Tabulated band gap and maximum zone-centre phonon frequency without LO shift for crystals that contain oxygen

Collected below are the band gap and maximum zone-centre phonon frequency without LO shift of 13 crystals that contain oxygen, obtained from PBEsol calculations carried out with VASP 6.6.1. The column for mean atomic mass stands apart from the others, being derived from the formula rather than calculated. With PBEsol, calculated band gaps usually fall below the measured values.

| crystal | structure | mean atomic mass (u) | band gap (eV) | max. phonon at Γ, no LO shift (cm⁻¹) |
|---|---|---|---|---|
| LaClO | P4/nmm | 63.45 | 4.0 | 461 |
| MgCdC2O6 | R-3 | 25.67 | 3.7 | 1422 |
| Sr2TaAlO6 | R-3 | 47.92 | 3.6 | 858 |
| Na2SeO4 | Cmcm | 26.99 | 3.3 | 893 |
| MgZrAl2O6 | P4/mmm | 26.55 | 1.9 | 876 |
| SrTiO3 | Amm2 | 36.70 | 1.9 | 543 |
| LaScO3 | P-6m2 | 46.37 | 1.5 | 648 |
| HfGeSn2O8 | Pmmm | 51.38 | 1.2 | 821 |
| NbGaPb2O6 | P4/mmm | 67.30 | 1.1 | 715 |
| Ti2CO2 | I-4m2 | 27.95 | 0.9 | 727 |
| HfO | rock salt | 97.24 | 0.0 | 374 |
| PtSO | P4/nmm | 81.05 | 0.0 | 425 |
| Ce2YO3 | P-3m1 | 69.52 | 0.0 | 408 |

A higher maximum zone-centre phonon frequency without LO shift generally goes along with a lower mean atomic mass in this table. A comparison of HfGeSn2O8 with SrTiO3 runs the other way. With 821 cm⁻¹ against 543 cm⁻¹, the maximum zone-centre phonon frequency without LO shift of HfGeSn2O8 is higher, while its mean atomic mass, 51.38 u against 36.70 u, is higher. Consider NbGaPb2O6 and Ti2CO2. Their maximum zone-centre phonon frequency without LO shift is practically the same, 715 cm⁻¹ against 727 cm⁻¹, but their mean atomic mass is not, at 67.30 u against 27.95 u.